In this experiment 7 crystals of the CsCl type that contain palladium were calculated with LDA in VASP, and their density and lattice parameter a are set out below. Only the mean atomic mass is not a computed value. It is given by the formula of each crystal.

| crystal | density (g/cm³) | mean atomic mass (u) | a (Å) |
|---|---|---|---|
| TiPd | 8.56 | 77.1 | 3.105 |
| CuPd | 11.20 | 85.0 | 2.932 |
| PdOs | 17.46 | 148.3 | 3.045 |
| ScPd | 7.42 | 75.7 | 3.235 |
| InPd | 11.01 | 110.6 | 3.219 |
| LuPd | 12.36 | 140.7 | 3.356 |
| BePd | 8.96 | 57.7 | 2.776 |

No crystal in the table exceeds PdOs in density (17.46 g/cm³), and none falls below ScPd (7.42 g/cm³). The density and the mean atomic mass broadly go together: crystals whose density is higher mostly have a higher mean atomic mass. An exception is CuPd: its density is higher than that of InPd (11.20 g/cm³ against 11.01 g/cm³), yet its mean atomic mass is lower (85.0 u against 110.6 u).